Results for crystals that contain aluminium: formation energy, volume per atom and density

Below are 11 crystals that contain aluminium with their formation energy, volume per atom and density, as calculated in MACE with MACE-MPA-0. The mean atomic mass is not a calculated result. It follows directly from the formula.

| crystal | structure | mean atomic mass (u) | formation energy (eV/atom) | volume per atom (Å³) | density (g/cm³) |
|---|---|---|---|---|---|
| GaAl3N4 | Cm | 25.84 | -1.227 | 10.9 | 3.923 |
| GaAlP2 | Cm | 39.66 | -0.524 | 20.9 | 3.147 |
| AlCl3 | ReO3 type | 33.33 | -1.369 | 25.9 | 2.139 |
| CrAl2FeCo4 | R-3m | 49.69 | -0.285 | 11.6 | 7.089 |
| ScAlN2 | Pna2_1 | 24.99 | -1.542 | 12.4 | 3.353 |
| Al2AsP | Pmc2_1 | 39.96 | -0.553 | 22.1 | 3.001 |
| AlGa2P3 | C222 | 43.23 | -0.496 | 20.8 | 3.443 |
| YAlPd | P-62m | 74.10 | -0.889 | 20.5 | 6.008 |
| Sc3Al2InN6 | Pmm2 | 32.31 | -1.254 | 10.8 | 4.975 |
| Ga3AlN4 | Pm-3m | 36.52 | -0.310 | 9.4 | 6.458 |
| Al5Sb2As3 | C2 | 60.32 | -0.335 | 25.6 | 3.909 |

On the whole, the density and the volume per atom move in opposite directions: a higher density tends to come with a smaller volume per atom. CrAl2FeCo4 and Sc3Al2InN6 go the other way. Although the density of CrAl2FeCo4 (7.089 g/cm³) is higher than that of Sc3Al2InN6 (4.975 g/cm³), the volume per atom of CrAl2FeCo4 (11.6 Å³) is larger than that of Sc3Al2InN6 (10.8 Å³). Although the atoms in CrAl2FeCo4 take up more room than those in Sc3Al2InN6, CrAl2FeCo4 is denser because its mean atomic mass is higher: 49.69 u compared with 32.31 u.